**Crystals that contain lead: calculated minimum direct gap and effective hole mass**

Using CP2K 2026.2 with PBE, we obtained the minimum direct gap and effective hole mass of 14 crystals that contain lead, listed below. The mean atomic mass comes from the formula alone and needs no calculation.

```
crystal     structure  minimum direct gap (eV)  mean atomic mass (u)  hole mass (mₑ)
Sc2HfPbO6      Pmn2_1                    3.072                 57.16             1.8
Ti2SnPbO6         R32                    1.130                 51.76             0.5
La2SnPbO6        I4/m                    1.755                 69.97             1.0
NbInPb2O6      P4/mmm                    1.749                 71.81             0.7
Ca2TiPbO6       Fm-3m                    2.092                 43.12             1.2
ZrAl2PbO6         R32                    2.792                 44.84             1.3
Ca2PbF6         P-3m1                    4.955                 44.59             4.5
NbPb2SbO6        Amm2                    1.512                 72.51             0.4
Pb2Br2O          Cmmm                    1.492                118.04             0.5
ZrTiPb2O6        I4mm                    2.713                 64.95             0.5
TaPb2BiO6       Fm-3m                    1.134                 90.03             0.3
HfTi2Pb3O9      P-3m1                    2.236                 69.32             0.5
Sr2TiPbO6        Amm2                    1.585                 52.63             1.4
PbZrO3           I4/m                    2.418                 69.28             1.2
```

Crystals with a larger effective hole mass tend to have a larger minimum direct gap as well. Compare Sr2TiPbO6 and ZrTiPb2O6: the effective hole mass is larger for Sr2TiPbO6 (1.4 mₑ against 0.5 mₑ), while the minimum direct gap of Sr2TiPbO6 is smaller (1.585 eV against 2.713 eV). At the two ends of the effective hole mass range sit Ca2PbF6, with 4.5 mₑ, and TaPb2BiO6, with 0.3 mₑ.